Results for crystals that contain arsenic: formation energy, volume per atom, maximum zone-centre phonon frequency without LO shift and minimum optical phonon frequency

We calculated the formation energy, volume per atom, maximum zone-centre phonon frequency without LO shift and minimum optical phonon frequency of 18 crystals that contain arsenic with PET-OMat-S+D3(BJ), using UPET 0.3.1, and collect the values below.

```json
[
  {"crystal": "InBAsN", "structure": "P-6m2", "formation energy (eV/atom)": 0.505, "volume per atom (Å³)": 18.523, "max. phonon at Γ, no LO shift (cm⁻¹)": 693, "min. optical phonon at Γ (cm⁻¹)": -100.27},
  {"crystal": "GaBAsN", "structure": "P-6m2", "formation energy (eV/atom)": 0.191, "volume per atom (Å³)": 17.387, "max. phonon at Γ, no LO shift (cm⁻¹)": 900, "min. optical phonon at Γ (cm⁻¹)": -159.72},
  {"crystal": "Al3B2SbAs4", "structure": "Cm", "formation energy (eV/atom)": 0.075, "volume per atom (Å³)": 20.039, "max. phonon at Γ, no LO shift (cm⁻¹)": 666, "min. optical phonon at Γ (cm⁻¹)": 31.94},
  {"crystal": "GaInBiAs", "structure": "R3m", "formation energy (eV/atom)": -0.042, "volume per atom (Å³)": 30.288, "max. phonon at Γ, no LO shift (cm⁻¹)": 235, "min. optical phonon at Γ (cm⁻¹)": 30.82},
  {"crystal": "Ga2In2Sb3As", "structure": "Cm", "formation energy (eV/atom)": -0.087, "volume per atom (Å³)": 30.191, "max. phonon at Γ, no LO shift (cm⁻¹)": 229, "min. optical phonon at Γ (cm⁻¹)": 32.34},
  {"crystal": "Bi2As2Te3Se3", "structure": "Cm", "formation energy (eV/atom)": -0.100, "volume per atom (Å³)": 28.256, "max. phonon at Γ, no LO shift (cm⁻¹)": 229, "min. optical phonon at Γ (cm⁻¹)": 24.69},
  {"crystal": "Al3Ga5Sb6As2", "structure": "Pm", "formation energy (eV/atom)": -0.117, "volume per atom (Å³)": 27.390, "max. phonon at Γ, no LO shift (cm⁻¹)": 347, "min. optical phonon at Γ (cm⁻¹)": 34.57},
  {"crystal": "In3As2P", "structure": "P6_3mc", "formation energy (eV/atom)": -0.163, "volume per atom (Å³)": 27.560, "max. phonon at Γ, no LO shift (cm⁻¹)": 312, "min. optical phonon at Γ (cm⁻¹)": 27.25},
  {"crystal": "GaIn2As3", "structure": "P3m1", "formation energy (eV/atom)": -0.182, "volume per atom (Å³)": 26.723, "max. phonon at Γ, no LO shift (cm⁻¹)": 244, "min. optical phonon at Γ (cm⁻¹)": 36.03},
  {"crystal": "Al2InSbAs2", "structure": "I-4m2", "formation energy (eV/atom)": -0.194, "volume per atom (Å³)": 26.678, "max. phonon at Γ, no LO shift (cm⁻¹)": 352, "min. optical phonon at Γ (cm⁻¹)": 58.14},
  {"crystal": "AlGa7As6P2", "structure": "R3", "formation energy (eV/atom)": -0.218, "volume per atom (Å³)": 20.321, "max. phonon at Γ, no LO shift (cm⁻¹)": 403, "min. optical phonon at Γ (cm⁻¹)": 70.29},
  {"crystal": "Al3SbAs2", "structure": "P3m1", "formation energy (eV/atom)": -0.259, "volume per atom (Å³)": 24.807, "max. phonon at Γ, no LO shift (cm⁻¹)": 370, "min. optical phonon at Γ (cm⁻¹)": 49.70},
  {"crystal": "AlGa4As5", "structure": "I-4", "formation energy (eV/atom)": -0.313, "volume per atom (Å³)": 22.919, "max. phonon at Γ, no LO shift (cm⁻¹)": 350, "min. optical phonon at Γ (cm⁻¹)": 84.05},
  {"crystal": "Al6GaSbAs6", "structure": "R3m", "formation energy (eV/atom)": -0.329, "volume per atom (Å³)": 23.631, "max. phonon at Γ, no LO shift (cm⁻¹)": 385, "min. optical phonon at Γ (cm⁻¹)": 35.88},
  {"crystal": "Ga2AsP", "structure": "P3m1", "formation energy (eV/atom)": -0.337, "volume per atom (Å³)": 21.535, "max. phonon at Γ, no LO shift (cm⁻¹)": 347, "min. optical phonon at Γ (cm⁻¹)": 56.45},
  {"crystal": "AlGa2As2P", "structure": "Imm2", "formation energy (eV/atom)": -0.373, "volume per atom (Å³)": 21.928, "max. phonon at Γ, no LO shift (cm⁻¹)": 425, "min. optical phonon at Γ (cm⁻¹)": 71.98},
  {"crystal": "Al4As3P", "structure": "R3m", "formation energy (eV/atom)": -0.446, "volume per atom (Å³)": 22.109, "max. phonon at Γ, no LO shift (cm⁻¹)": 441, "min. optical phonon at Γ (cm⁻¹)": 57.35},
  {"crystal": "Mg2AsI", "structure": "R3m", "formation energy (eV/atom)": -0.647, "volume per atom (Å³)": 30.545, "max. phonon at Γ, no LO shift (cm⁻¹)": 350, "min. optical phonon at Γ (cm⁻¹)": 41.41}
]
```

As the volume per atom grows, the maximum zone-centre phonon frequency without LO shift tends to fall, though not in every case. Al3SbAs2 and Ga2AsP go against this tendency. Al3SbAs2 has the larger volume per atom (24.807 Å³ against 21.535 Å³), yet its maximum zone-centre phonon frequency without LO shift, 370 cm⁻¹, is higher than that of Ga2AsP, 347 cm⁻¹.

Likewise, Mg2AsI has a larger volume per atom than GaIn2As3 (30.545 Å³ against 26.723 Å³), and still its maximum zone-centre phonon frequency without LO shift is higher: 350 cm⁻¹ for Mg2AsI, 244 cm⁻¹ for GaIn2As3. At the top of the volume per atom range stands Mg2AsI with 30.545 Å³. At the bottom stands GaBAsN with 17.387 Å³. Imaginary phonon frequencies appear in the table with a minus sign. A structure that has one is not stable in the form computed here.